Films with (110) faces: calculated ionisation energy, mean nearest-neighbour distance, maximum atomic spin moment and electron affinity

The ionisation energy, mean nearest-neighbour distance, maximum atomic spin moment and electron affinity of 6 films with (110) faces are listed in the table below. All values were calculated at the PBE level with Quantum ESPRESSO.

| crystal | crystal structure | film | ionisation energy (eV) | mean nearest-neighbour distance (Å) | max. spin moment of an atom (μB) | electron affinity (eV) |
|---|---|---|---|---|---|---|
| V2Mn2O7(110) | C2/m | 10.2 Å | 5.594 | 1.7947 | 3.912 | 4.8 |
| Rb2KCrF6(110) | Fm-3m | 6.3 Å | 3.819 | 2.1683 | 2.353 | 1.7 |
| Cs2TlFeF6(110) | Fm-3m | 6.6 Å | 5.440 | 2.2229 | 3.850 | 3.8 |
| Ba2CaOsO6(110) | Fm-3m | 6.0 Å | 3.180 | 2.1196 | 0.724 | 3.0 |
| VCrO4(110) | Cmcm | 4.6 Å | 6.653 | 1.8025 | 2.298 | 6.1 |
| NbCrO4(110) | I4_1md | 9.4 Å | 6.005 | 1.9002 | 2.283 | 5.2 |

The maximum atomic spin moment ranges from 0.724 μB for Ba2CaOsO6(110) to 3.912 μB for V2Mn2O7(110). No consistent trend linking the maximum atomic spin moment to the ionisation energy can be identified from the values listed.